The table lists the elastic constant C44 and maximum zone-centre phonon frequency without LO shift of 8 crystals of space group I-4, calculated with SevenNet-l3i5+D3(BJ) in SevenNet 0.13.0.

```
crystal    C44 (GPa)  max. phonon at Γ, no LO shift (cm⁻¹)
CaIn2Te4           4                                174.07
ScBiO4             7                                765.15
GaIn4Sb5          16                                195.15
LaYNb2O8          34                                773.42
HfZn4SiO8         36                                829.74
GaIn4N5           81                                576.78
HfGe5N8           92                                856.18
Ge5SnN8          119                                833.52
```

HfGe5N8 has the highest maximum zone-centre phonon frequency without LO shift in the table, 856.18 cm⁻¹, and CaIn2Te4 has the lowest maximum zone-centre phonon frequency without LO shift, 174.07 cm⁻¹. Crystals with a higher maximum zone-centre phonon frequency without LO shift mostly have a higher elastic constant C44 as well.

The tendency does not hold for LaYNb2O8 and GaIn4N5. Although LaYNb2O8 has a higher maximum zone-centre phonon frequency without LO shift (773.42 cm⁻¹ against 576.78 cm⁻¹), its elastic constant C44 of 34 GPa is lower than the 81 GPa of GaIn4N5. HfZn4SiO8 and Ge5SnN8 share almost the same maximum zone-centre phonon frequency without LO shift (829.74 cm⁻¹ and 833.52 cm⁻¹). The elastic constant C44 still differs clearly, 36 GPa for HfZn4SiO8 against 119 GPa for Ge5SnN8. The 3 crystals that contain indium have a mean maximum zone-centre phonon frequency without LO shift of 315.33 cm⁻¹, the others a mean of 811.60 cm⁻¹.